This table holds calculated values of the density and volume per atom for 7 crystals that contain chromium. The calculations were done in VASP at the PBE level. We should keep in mind that the mean atomic mass comes from the formula alone, not from the calculations.

```json
[
  {"crystal": "BaCr", "structure": "rock salt", "density (g/cm³)": 3.8, "mean atomic mass (u)": 94.66, "volume per atom (Å³)": 41.7},
  {"crystal": "Ca3CrSe4", "structure": "Pm-3m", "density (g/cm³)": 3.7, "mean atomic mass (u)": 61.01, "volume per atom (Å³)": 27.2},
  {"crystal": "Cr2Pd", "structure": "antifluorite", "density (g/cm³)": 7.4, "mean atomic mass (u)": 70.14, "volume per atom (Å³)": 15.7},
  {"crystal": "CrSiS", "structure": "R3m", "density (g/cm³)": 4.1, "mean atomic mass (u)": 37.38, "volume per atom (Å³)": 15.0},
  {"crystal": "CrSiS", "structure": "P4mm", "density (g/cm³)": 4.5, "mean atomic mass (u)": 37.38, "volume per atom (Å³)": 13.7},
  {"crystal": "CrSbC3", "structure": "P4mm", "density (g/cm³)": 5.8, "mean atomic mass (u)": 41.96, "volume per atom (Å³)": 11.9},
  {"crystal": "CrC2", "structure": "I4/mmm", "density (g/cm³)": 5.7, "mean atomic mass (u)": 25.34, "volume per atom (Å³)": 7.4}
]
```

Crystals with a larger volume per atom mostly have a higher mean atomic mass as well, although this is a tendency rather than a strict rule. Compare CrSiS (R3m) with CrSbC3. Although the volume per atom of CrSiS (R3m) (15.0 Å³) is larger than that of CrSbC3 (11.9 Å³), the mean atomic mass of CrSiS (R3m) (37.38 u) is lower than that of CrSbC3 (41.96 u). The largest volume per atom in the table belongs to BaCr (41.7 Å³). The smallest volume per atom belongs to CrC2 (7.4 Å³).

As a rule, PBE overestimates volumes a little, so the resulting densities are a little too low.